How crystals of space group P3m1 compare in mean nearest-neighbour distance and minimum direct gap

Here are 10 crystals of space group P3m1, each with its mean nearest-neighbour distance and minimum direct gap. The numbers come from calculations with PBE+D3(BJ), run in VASP 6.6.1.

```
crystal     mean nearest-neighbour distance (Å)  minimum direct gap (eV)
K2ZnSiH8                                  1.742                    2.381
InSbPN                                    2.338                    0.306
Zn4TeSe2S                                 2.432                    0.403
W2MoSe2S4                                 2.435                    1.398
GaAlAs2                                   2.454                    0.769
ZrHfTiS6                                  2.504                    0.363
Mg2Cd2TeS3                                2.522                    0.390
Ga4In4Se7S                                2.547                    0.470
HfSn3SeS7                                 2.584                    1.216
Ag3AuI4                                   2.863                    0.995
```

Ag3AuI4 has the largest mean nearest-neighbour distance in the table. The smallest belongs to K2ZnSiH8. In this table, the minimum direct gap and the mean nearest-neighbour distance show no clear relation.